Calculated degree of spin polarisation near the Fermi level and maximum atomic spin moment of crystals of space group F-43m

This page collects calculated degree of spin polarisation near the Fermi level and maximum atomic spin moment for 11 crystals of space group F-43m. The calculations used PBEsol as implemented in FLEUR MaX-R8.1. All calculations start from structures relaxed with PBE. The column for mean atomic mass is taken from the formula of each crystal rather than calculated.

```
crystal   mean atomic mass (u)  degree of spin polarisation (%)  max. spin moment of an atom (μB)
LiTiPbH6                    30                               50                              0.29
Mn2FeCo                     56                               64                              2.58
CoNi2Mo                     68                               20                              0.69
CoNi2Pd                     71                               77                              2.02
MnCoNiSn                    73                               45                              3.38
AlCoAgRu                    74                               62                              1.39
MnGaNiPt                    95                               30                              3.60
GaFeNiPt                    95                               54                              2.98
MnCoNiPb                    95                               43                              3.48
GdAgHgPt                   165                                1                              6.97
GdCdHgPt                   166                                2                              6.98
```

The maximum atomic spin moment and the mean atomic mass tend to rise together: where the maximum atomic spin moment is larger, the mean atomic mass is usually higher. The tendency does not hold for Mn2FeCo and AlCoAgRu. With a maximum atomic spin moment of 2.58 μB against 1.39 μB, Mn2FeCo still has a mean atomic mass of 56 u, which is lower than the 74 u of AlCoAgRu. GdCdHgPt has the largest maximum atomic spin moment, at 6.98 μB. LiTiPbH6 has the smallest, at 0.29 μB. Some of these crystals exist only on paper, and calculations of this kind cannot tell whether they can be made.